Band gap, electron affinity and ionisation energy of sheets that contain tellurium

Quantum ESPRESSO calculations with LDA gave the band gap, electron affinity and ionisation energy of the 9 sheets that contain tellurium tabulated below. The structures used here are those relaxed with PBE+D3(BJ).

```
crystal	form	band gap (eV)	electron affinity (eV)	ionisation energy (eV)
Sb2Te3	2 layers	0.35	4.56	4.9
PtTe2	single layer	0.61	4.33	4.9
GaTe	parallel, Te over Te	0.96	4.30	5.3
InTe	3 layers	0.54	4.57	5.1
In4Te2SeS	single layer	1.30	4.61	5.9
Sb2Te2Se	3 layers	0.23	4.72	4.9
Hf3TeSe5	single layer	0.27	5.15	5.4
GaGeTe	2 layers	0.39	4.51	4.9
Sc2Te3	3 layers	0.17	5.16	5.3
```

Sc2Te3 has the largest electron affinity in the table (5.16 eV), GaTe the smallest electron affinity (4.30 eV). As a rule, the band gap is smaller where the electron affinity is larger. The tendency fails for In4Te2SeS compared with GaGeTe: electron affinity 4.61 eV against 4.51 eV, yet band gap 1.30 eV against 0.39 eV, so its band gap is larger despite its larger electron affinity.